### Crystals that contain cobalt: elastic constant C44 and elastic constant C12

For 10 crystals that contain cobalt, the elastic constant C44 and elastic constant C12 were calculated with PET-OMat-S. The calculations were run in UPET 0.3.1, and the results are collected in the table below.

```
crystal     structure  C44 (GPa)  C12 (GPa)
MnCo2Si       Heusler      143.2      173.3
Co7W3Mo3          R3m       94.8      162.0
VFe5Co4        P4/mmm      105.0      151.6
Co3Ni2Cu3       P-6m2       27.1      148.2
CoRuSiGe         P4mm       58.1      142.9
Co6Ag           P-3m1       49.4      138.1
Ti4Co3Ni        Im-3m       57.2      136.9
LiMgCo12P8      P-6m2       95.3      120.5
CoIrRu           I4mm      212.1       63.7
Ba2MnCoO5      P4/mmm       59.6       29.9
```

The elastic constant C12 and the elastic constant C44 appear to vary independently of each other within this set.